**Band gaps of crystals of space group P3m1 that contain oxygen**

For 6 crystals of space group P3m1 that contain oxygen, the band gaps were calculated with MS2. The calculations were done in VASP 6.6.1. The table shows the results. These calculations start from structures that had already been relaxed with r2SCAN. The calculations did not produce the mean atomic mass. It was worked out from the formula.

```
crystal    mean atomic mass (u)  band gap (eV)
GaCuSeO                    57.1           0.00
GaAgO2                     52.4           0.54
Zn7CdO8                    43.6           0.22
Mg4WSiO8                   31.2           0.00
Mg4SiGeO8                  23.3           4.42
Mg4TiSiO8                  21.5           4.92
```

The mean atomic mass and the band gap seem to move in opposite directions. There may be exceptions to this. The trend does not hold for GaAgO2 and Mg4WSiO8. GaAgO2 has a mean atomic mass of 52.4 u, while Mg4WSiO8 has 31.2 u. However, GaAgO2 has a band gap of 0.54 eV, which is larger than the 0.00 eV of Mg4WSiO8. Of the crystals in the table, 3 contain silicon. Their mean band gap is 3.11 eV. The mean band gap of all others is 0.25 eV.